# Calculated band gaps for crystals of space group R3

We calculated the band gaps of 9 crystals of space group R3 with WC in SIESTA. The table gives the values. Before these calculations, the structures were relaxed with PBE. Unlike the other columns, the mean atomic mass did not come from the calculations. It followed directly from the formula.

| crystal | mean atomic mass (u) | band gap (eV) |
|---|---|---|
| Ca4Si6BC | 29 | 0.00 |
| AlBi3O6 | 75 | 2.23 |
| YCr2BiO6 | 50 | 0.85 |
| Na2Nb2Se3O3 | 52 | 0.60 |
| LuAl3O6 | 35 | 4.85 |
| NaRu2BiO6 | 53 | 0.00 |
| AlIn5N6 | 57 | 0.22 |
| Zr3Ge3N8 | 43 | 1.04 |
| FeNi2SbO6 | 39 | 0.00 |

No clear connection between the mean atomic mass and the band gap was found in this set.